Calculated outward shift of the neighbours, gap between filled and empty levels and maximum shift of a host atom of point defects in crystals that contain magnesium

The following table gives the outward shift of the neighbours, gap between filled and empty levels and maximum shift of a host atom of 11 point defects in crystals that contain magnesium, as calculated in VASP with PBEsol.

```
crystal      crystal structure                                                                        defect  mean outward shift of neighbours (Å)  gap between filled and empty levels (eV)  max. shift of a host atom (Å)
MgZn2CdO4                   Pm                                     O vacancy (site 4 of 4), cell of 31 atoms                                 -0.22                                       1.7                           0.39
MgCdTe2                   P3m1                          Te vacancy (next to 3 Cd and 1 Mg), cell of 35 atoms                                 -0.20                                       1.2                           1.43
Mg3Zn2O5                  C2/m                                           Mg-on-Zn antisite, cell of 30 atoms                                 -0.02                                       2.7                           0.03
NaMgBO3                   C2/c                                           Mg-on-Na antisite, cell of 36 atoms                                 -0.11                                       0.0                           0.31
MgGeO3                    C2/m                                           Ge-on-Mg antisite, cell of 30 atoms                                  0.05                                       1.0                           0.18
MgZnO2                    R-3m                                                  Zn vacancy, cell of 31 atoms                                  0.10                                       0.0                           0.12
MgIr2O4                 spinel                                           Mg-on-Ir antisite, cell of 28 atoms                                  0.04                                       0.0                           0.07
Mg3Cd3Te5Se               P3m1                             Cd-on-Mg antisite (site 1 of 3), cell of 36 atoms                                  0.03                                       0.7                           0.04
MgZn2S3                   P3m1                                     S vacancy (site 1 of 6), cell of 35 atoms                                 -0.21                                       1.9                           0.49
MgI2                         –                                     Mg-on-I antisite, sheet, cell of 36 atoms                                 -0.12                                       0.7                           0.25
Mg2ZnO3                   Immm  Zn-on-Mg antisite, +1.5% biaxial strain in the (001) plane, cell of 30 atoms                                  0.02                                       2.4                           0.03
```

The outward shift of the neighbours ranges from -0.22 Å for the O vacancy in MgZn2CdO4 to 0.10 Å for the Zn vacancy in MgZnO2. The maximum shift of a host atom and the outward shift of the neighbours mostly move in opposite directions. A crystal with a larger maximum shift of a host atom usually has a smaller outward shift of the neighbours. One exception: the Ge-on-Mg antisite in MgGeO3 has a larger maximum shift of a host atom than the Mg-on-Zn antisite in Mg3Zn2O5 (0.18 Å against 0.03 Å), while the outward shift of the neighbours of the Ge-on-Mg antisite in MgGeO3 is larger (0.05 Å against -0.02 Å). Of the crystals in the table, 7 contain oxygen. Their mean outward shift of the neighbours is -0.02 Å, while the remaining crystals average -0.12 Å.